## Computed lattice parameter b, density and mean nearest-neighbour distance for crystals of space group P2/m that contain sulfur

We calculate the lattice parameter b, density and mean nearest-neighbour distance of 7 crystals of space group P2/m that contain sulfur with PBE+D3(BJ), using CP2K, and collect the values in the table below.

| crystal | b (Å) | density (g/cm³) | mean nearest-neighbour distance (Å) |
|---|---|---|---|
| MgInS2I | 3.845 | 4.1 | 2.5851 |
| GeSnS4 | 3.555 | 4.2 | 2.4716 |
| GeSn3S8 | 3.635 | 4.4 | 2.5303 |
| As4Te3S3 | 3.845 | 5.5 | 2.5940 |
| Sb4Te3S3 | 4.105 | 5.8 | 2.7922 |
| In4Te3S3 | 4.004 | 5.9 | 2.7053 |
| Bi4Te3S3 | 4.209 | 7.3 | 2.8762 |

The lattice parameter b ranges from 3.555 Å for GeSnS4 to 4.209 Å for Bi4Te3S3. Crystals with a larger mean nearest-neighbour distance mostly have a larger lattice parameter b as well. In the series As4Te3S3 3.845 Å, Sb4Te3S3 4.105 Å, Bi4Te3S3 4.209 Å, one element moves down its group from entry to entry, and the lattice parameter b increases every time. The 4 crystals that contain tellurium have a mean lattice parameter b of 4.041 Å, the others a mean of 3.678 Å.